## Computed shear modulus, effective electron mass, bulk modulus and transverse speed of sound for crystals that contain gallium

Here are the shear modulus, effective electron mass, bulk modulus and transverse speed of sound of 11 crystals that contain gallium, as obtained from PBEsol calculations with Quantum ESPRESSO.

```
crystal,structure,shear modulus (GPa),electron mass (mₑ),bulk modulus (GPa),transverse speed of sound (km/s)
TaGaPt,half-Heusler,75.57,0.19,193.5,2.3
GaInF6,R-3,30.16,0.50,25.4,2.5
NbGaPt,half-Heusler,72.05,0.11,184.2,2.6
GaInP2,R3m,39.84,0.08,74.0,3.0
AlGaInP3,P3m1,42.02,0.13,78.2,3.3
MgGa4CdO8,F-43m,64.10,0.24,174.6,3.3
Al3Ga2As3P2,R3m,43.85,0.33,76.8,3.4
Y2ScGaN4,R3m,80.57,0.29,186.6,3.7
GaAlN2,P-4m2,111.44,0.25,194.5,4.8
GaAlN2,Cm,112.12,0.25,196.2,4.9
AlGa2BN4,P-42m,140.03,0.29,226.5,5.3
```

AlGa2BN4 has the highest bulk modulus in the table at 226.5 GPa, and GaInF6 the lowest bulk modulus at 25.4 GPa. There is a tendency for the bulk modulus to be higher where the shear modulus is higher. Al3Ga2As3P2 has a higher shear modulus than AlGaInP3 (43.85 GPa vs. 42.02 GPa), yet the bulk modulus of Al3Ga2As3P2 is lower: 76.8 GPa vs. 78.2 GPa. Calculations of this kind do not show whether all of these crystals can be made, and some of them exist only on paper.